Listed below are density of states near the Fermi level and basal-plane product of resistivity and mean free path of 9 crystals of space group R-3m that contain cobalt. All values were calculated with PBE using VASP 6.6.1.

| crystal | DOS within 0.2 eV of the Fermi level (states/eV per atom) | basal-plane product of resistivity and mean free path (×10⁻¹⁶ Ω m²) |
|---|---|---|
| CoPtO2 | 0.2 | 14.92 |
| AlCo | 0.9 | 8.47 |
| Co2RhIr | 1.5 | 4.25 |
| CoPtTe2 | 0.8 | 12.85 |
| CoPtSe2 | 0.8 | 11.78 |
| Al3Co | 0.5 | 9.18 |
| TiAl2Co | 1.1 | 8.81 |
| FeCo2Ni | 1.2 | 6.47 |
| TiCo | 1.1 | 11.72 |

CoPtO2 has the largest basal-plane product of resistivity and mean free path in the table, 14.92 ×10⁻¹⁶ Ω m². The smallest belongs to Co2RhIr, with 4.25 ×10⁻¹⁶ Ω m². Where the density of states near the Fermi level is higher, the basal-plane product of resistivity and mean free path is mostly smaller. An exception is CoPtTe2. Its density of states near the Fermi level, 0.8 states/eV per atom, is higher than that of Al3Co, 0.5 states/eV per atom, but its basal-plane product of resistivity and mean free path, 12.85 ×10⁻¹⁶ Ω m², is larger than the 9.18 ×10⁻¹⁶ Ω m² of Al3Co. The basal-plane product of resistivity and mean free path averages 13.18 ×10⁻¹⁶ Ω m² among the 3 crystals that contain platinum and 8.15 ×10⁻¹⁶ Ω m² among the rest.